### Calculated formation energy, band gap on the k-point mesh and volume per atom of crystals of space group C2/m

This page collects calculated formation energy, band gap on the k-point mesh and volume per atom for 8 crystals of space group C2/m. The calculations used PBE+U as implemented in VASP 6.6.1. Zero stands for any gap under 0.1 eV.

```
crystal	formation energy (eV/atom)	gap on the k-point mesh (eV)	volume per atom (Å³)
Fe3OF5	-2.429	1.99	12.3
KMn2Ag7O6	-0.754	0.00	15.7
K3Fe2SbO6	-1.784	1.96	14.0
Li3NbCo4O8	-1.966	2.09	9.7
Rb4MnNi2O6	-1.441	0.12	19.8
NiWBiO6	-1.636	0.00	13.0
Li3MnNi3O8	-1.603	0.00	9.3
CsVAs2O8	-1.934	1.22	17.5
```

Sorting by formation energy roughly reverses the order by band gap on the k-point mesh: a higher formation energy mostly goes with a smaller band gap on the k-point mesh. An exception appears with Rb4MnNi2O6, whose formation energy of -1.441 eV/atom exceeds that of NiWBiO6 (-1.636 eV/atom). Its band gap on the k-point mesh, 0.12 eV, is nevertheless larger than that of NiWBiO6, 0.00 eV.

Some of these crystals exist only on paper, and calculations of this kind cannot tell whether they can be made.